# Crystals of space group P-31m that contain oxygen compared by band gap and elastic constant C11

I calculated the band gap and elastic constant C11 for 8 crystals of space group P-31m that contain oxygen with r2SCAN, using VASP 6.6.1, and put the results in the table below.

| crystal | band gap (eV) | C11 (GPa) |
|---|---|---|
| CdAs2O6 | 3.0 | 352.7 |
| CaAs2O6 | 4.4 | 332.7 |
| SrAs2O6 | 4.3 | 299.9 |
| PbAs2O6 | 2.9 | 291.9 |
| PbSb2O6 | 2.5 | 241.7 |
| SrPt2O6 | 0.0 | 204.3 |
| SrNi2O6 | 0.0 | 188.4 |
| SrPd2O6 | 0.0 | 184.2 |

The mean band gap is 3.6 eV among the 4 crystals that contain arsenic and 0.6 eV among the remaining ones. There is a general tendency for the band gap to be larger where the elastic constant C11 is higher, with some exceptions. CdAs2O6 doesn't fit that tendency. Its elastic constant C11 is higher than that of CaAs2O6 (352.7 GPa against 332.7 GPa), yet its band gap is smaller (3.0 eV against 4.4 eV).